The following table gives calculated degree of spin polarisation near the Fermi level, density of states near the Fermi level and net spin moment per atom for 13 crystals that contain iron. The calculations used revTPSS as implemented in VASP. The crystal structures were relaxed beforehand with PBE. Unlike the other columns, the mean atomic mass derives from the formula rather than from the calculations.

```json
[
  {"crystal": "TiFeO3 (Cmcm)", "degree of spin polarisation (%)": 99, "mean atomic mass (u)": 30, "DOS within 0.2 eV of the Fermi level (states/eV per atom)": 0.290, "net moment per atom (μB)": 0.80},
  {"crystal": "Fe5Pt3 (Im-3m)", "degree of spin polarisation (%)": 77, "mean atomic mass (u)": 108, "DOS within 0.2 eV of the Fermi level (states/eV per atom)": 1.229, "net moment per atom (μB)": 2.02},
  {"crystal": "Fe2Ni3 (P-3m1)", "degree of spin polarisation (%)": 69, "mean atomic mass (u)": 58, "DOS within 0.2 eV of the Fermi level (states/eV per atom)": 1.083, "net moment per atom (μB)": 1.45},
  {"crystal": "FeCoNi (P3m1)", "degree of spin polarisation (%)": 66, "mean atomic mass (u)": 58, "DOS within 0.2 eV of the Fermi level (states/eV per atom)": 0.898, "net moment per atom (μB)": 1.67},
  {"crystal": "Fe3Co5 (Pmm2)", "degree of spin polarisation (%)": 64, "mean atomic mass (u)": 58, "DOS within 0.2 eV of the Fermi level (states/eV per atom)": 0.769, "net moment per atom (μB)": 2.14},
  {"crystal": "FeCoPd (I4mm)", "degree of spin polarisation (%)": 64, "mean atomic mass (u)": 74, "DOS within 0.2 eV of the Fermi level (states/eV per atom)": 0.742, "net moment per atom (μB)": 1.68},
  {"crystal": "Ba2TaFeO6 (P4/mmm)", "degree of spin polarisation (%)": 62, "mean atomic mass (u)": 61, "DOS within 0.2 eV of the Fermi level (states/eV per atom)": 0.209, "net moment per atom (μB)": 0.43},
  {"crystal": "FeCo2Ni (P4mm)", "degree of spin polarisation (%)": 61, "mean atomic mass (u)": 58, "DOS within 0.2 eV of the Fermi level (states/eV per atom)": 0.791, "net moment per atom (μB)": 1.67},
  {"crystal": "FeCoPt (I4mm)", "degree of spin polarisation (%)": 61, "mean atomic mass (u)": 103, "DOS within 0.2 eV of the Fermi level (states/eV per atom)": 0.861, "net moment per atom (μB)": 1.65},
  {"crystal": "FePt (WC type)", "degree of spin polarisation (%)": 58, "mean atomic mass (u)": 125, "DOS within 0.2 eV of the Fermi level (states/eV per atom)": 0.886, "net moment per atom (μB)": 1.60},
  {"crystal": "Fe2Ni3Pt3 (Cmmm)", "degree of spin polarisation (%)": 54, "mean atomic mass (u)": 109, "DOS within 0.2 eV of the Fermi level (states/eV per atom)": 0.733, "net moment per atom (μB)": 1.24},
  {"crystal": "Fe3Co2Pt (P2/m)", "degree of spin polarisation (%)": 51, "mean atomic mass (u)": 80, "DOS within 0.2 eV of the Fermi level (states/eV per atom)": 0.658, "net moment per atom (μB)": 2.02},
  {"crystal": "FeTe (NiAs type)", "degree of spin polarisation (%)": 36, "mean atomic mass (u)": 92, "DOS within 0.2 eV of the Fermi level (states/eV per atom)": 0.983, "net moment per atom (μB)": 1.02}
]
```

No consistent trend connects the density of states near the Fermi level with the net spin moment per atom in this table. Fe5Pt3 shows the highest density of states near the Fermi level in the table (1.229 states/eV per atom), while Ba2TaFeO6 shows the lowest density of states near the Fermi level (0.209 states/eV per atom).